Calculations with PBE+U in VASP supplied the lattice parameter c, mean nearest-neighbour distance and maximum atomic spin moment shown for the 7 crystals of space group R3c in this table.

```
crystal   c (Å)  mean nearest-neighbour distance (Å)  max. spin moment of an atom (μB)
ScCrO3   13.922                                2.026                             2.979
CrAlO3   13.393                                1.904                             3.023
CrInO3   14.005                                2.041                             2.996
FeSbO3   14.470                                1.968                             4.170
CrGaO3   13.684                                1.957                             3.012
ZrFeO3   14.361                                2.066                             3.736
ZrMnO3   14.596                                2.074                             4.638
```

Of the crystals in the table, ZrMnO3 has the largest mean nearest-neighbour distance, at 2.074 Å, and CrAlO3 has the smallest, at 1.904 Å. The mean nearest-neighbour distance and the lattice parameter c move largely in step, and a larger lattice parameter c is found mostly among the crystals whose mean nearest-neighbour distance is larger. Compare CrInO3 with FeSbO3. The former has the larger mean nearest-neighbour distance, 2.041 Å against 1.968 Å, but its lattice parameter c is smaller, 14.005 Å against 14.470 Å. Replacing one element by the next one down its group raises the mean nearest-neighbour distance at every step: CrAlO3 1.904 Å, CrGaO3 1.957 Å, CrInO3 2.041 Å.